Values of Young's modulus, refractive index and static permittivity were calculated for 7 crystals of space group Pm-3m using PBEsol in VASP and are tabulated here.

| crystal | Young's modulus (GPa) | long-wavelength refractive index | static relative permittivity |
|---|---|---|---|
| Mg3PCl3 | 92 | 2.14 | 14.3 |
| CsK3Br4 | 18 | 1.62 | 6.7 |
| Li4BrCl3 | 55 | 1.79 | 14.3 |
| SrCa3Se4 | 81 | 2.40 | 12.6 |
| Sr3CaSe4 | 75 | 2.35 | 12.8 |
| Na8S3O | 44 | 1.89 | 8.3 |
| Ba4SeS3 | 63 | 2.26 | 15.2 |

As a rule, the refractive index rises as the Young's modulus rises, although individual crystals deviate. Compare Mg3PCl3 and Sr3CaSe4: the Young's modulus is 92 GPa for Mg3PCl3 and 75 GPa for Sr3CaSe4, so Mg3PCl3 has the higher Young's modulus. Its refractive index is nevertheless lower, at 2.14 against 2.35. Mg3PCl3 shows the highest Young's modulus in the table (92 GPa). The lowest Young's modulus belongs to CsK3Br4 (18 GPa).